### Computed maximum zone-centre phonon frequency without LO shift, volume per atom and maximum atomic spin moment for a set of crystals that contain bromine

We compute the maximum zone-centre phonon frequency without LO shift, volume per atom and maximum atomic spin moment of 12 crystals that contain bromine with rev-vdW-DF2, using VASP 6.6.1, and collect the results in the table below. The mean atomic mass does not come from the calculations but follows directly from the formula.

```
crystal    structure  max. phonon at Γ, no LO shift (cm⁻¹)  volume per atom (Å³)  max. spin moment of an atom (μB)  mean atomic mass (u)
CuBr2      CdI2 type                                   159                 23.22                              0.41                 74.45
NiBr2           R-3m                                   202                 23.26                              1.35                 72.83
NiBr2      CdI2 type                                   201                 23.18                              1.35                 72.83
CoBr2      CdI2 type                                   187                 23.71                              2.41                 72.91
CrCoS2Br2     P2_1/m                                   381                 20.77                              2.83                 55.81
Cr2Br3Cl3         R3                                   332                 24.11                              2.88                 56.26
CrSBr           Pmmn                                   353                 22.05                              2.88                 54.65
FeBr2      CdI2 type                                   220                 24.21                              3.45                 71.88
FeBr2         rutile                                   193                 24.29                              3.46                 71.88
CrBr2         rutile                                   227                 25.59                              3.68                 70.60
MnBr2      CdI2 type                                   207                 26.39                              4.40                 71.58
MnBr2         rutile                                   186                 26.63                              4.42                 71.58
```

With 4.42 μB, MnBr2 (rutile) reaches the largest maximum atomic spin moment of the set. CuBr2 marks the other end with 0.41 μB. The maximum atomic spin moment and the volume per atom follow a common trend: where the maximum atomic spin moment is larger, the volume per atom is usually larger too. Compared with CuBr2, CrCoS2Br2 has a larger maximum atomic spin moment (2.83 μB against 0.41 μB), yet a smaller volume per atom (20.77 Å³ against 23.22 Å³), contrary to the trend.